Net spin moment per atom and formation energy of crystals of space group R-3

The following table contains calculated values of net spin moment per atom and formation energy for 10 crystals of space group R-3. The calculations were carried out in VASP with LDA.

```
crystal   net moment per atom (μB)  formation energy (eV/atom)
Cr2Se3                         0.0                      −0.399
Cr2S3                          0.0                      −0.764
AuRuC2O6                       0.1                      −1.076
MnAuC2O6                       0.4                      −1.268
CoNiC2O6                       0.5                      −1.358
FeCoC2O6                       0.7                      −1.392
CuSnO3                         0.2                      −1.396
MnCoC2O6                       0.7                      −1.448
VAuC2O6                        0.2                      −1.464
VOF                            0.7                      −2.656
```

The table can be split into the 3 crystals that contain cobalt and the rest. The mean net spin moment per atom is 0.6 μB for the first group and 0.2 μB for the second. In general, the formation energy tends to be lower where the net spin moment per atom is larger. This is a tendency, not a strict rule. The trend does not hold everywhere. Compared with VAuC2O6, FeCoC2O6 has a larger net spin moment per atom (0.7 μB against 0.2 μB), but its formation energy is higher (−1.392 eV/atom against −1.464 eV/atom).